The table below gives the electron affinity, ionisation energy and band gap of 7 films with (11-20) faces. I calculated all values with r2SCAN in the unnamed plane-wave code.

| crystal | crystal structure | film | electron affinity (eV) | ionisation energy (eV) | band gap (eV) |
|---|---|---|---|---|---|
| SiGe(11-20) | wurtzite | 11.9 Å, H-capped | 3.163 | 4.6 | 1.44 |
| GeSn3(11-20) | P3m1 | 6.8 Å, H-capped | 3.408 | 5.1 | 1.70 |
| NaNbO3(11-20) | R3c | 8.2 Å | 4.160 | 7.5 | 3.33 |
| ZnCdSeS(11-20) | R3m | 10.0 Å | 4.012 | 6.0 | 1.98 |
| MgZn2P2(11-20) | P-3m1 | 9.8 Å | 3.801 | 4.8 | 0.98 |
| GdGaO3(11-20) | – | 7 Å, Ga at the surface | 4.571 | 6.7 | 2.15 |
| NaBiS2(11-20) | R-3m | 12.2 Å | 2.936 | 5.0 | 2.03 |

Crystals with a larger band gap mostly have a higher ionisation energy as well. The tendency does not hold for SiGe(11-20) and MgZn2P2(11-20). The band gap is 1.44 eV for SiGe(11-20) and 0.98 eV for MgZn2P2(11-20), so it is larger for SiGe(11-20), whereas the ionisation energy of SiGe(11-20) (4.6 eV) is lower than that of MgZn2P2(11-20) (4.8 eV). NaNbO3(11-20) has the highest ionisation energy in the table, at 7.5 eV, while SiGe(11-20) has the lowest, at 4.6 eV.